Band gaps for a set of crystals of space group P-1

Values: band gaps of 7 crystals of space group P-1, obtained from G0W0@r2SCAN calculations run in VASP 6.6.1. Before these calculations, the structures were relaxed using r2SCAN+D3(BJ). No calculation is needed for the mean atomic mass: the formula gives it.

```
crystal	band gap (eV)	mean atomic mass (u)
N	13.489	14.01
H5C4SNO4	6.559	10.88
H2C7O6	4.668	12.14
H10C15O2	3.591	8.23
H2C7S6	2.724	18.56
H2Se6C7	2.269	37.33
H6C14SN2OF2	1.406	11.09
```

The largest band gap belongs to N (13.489 eV), the smallest to H6C14SN2OF2 (1.406 eV). Here band gap and mean atomic mass vary without a clear connection. Averaged over the 3 crystals that contain nitrogen, the band gap is 7.151 eV, against 3.313 eV for the remainder.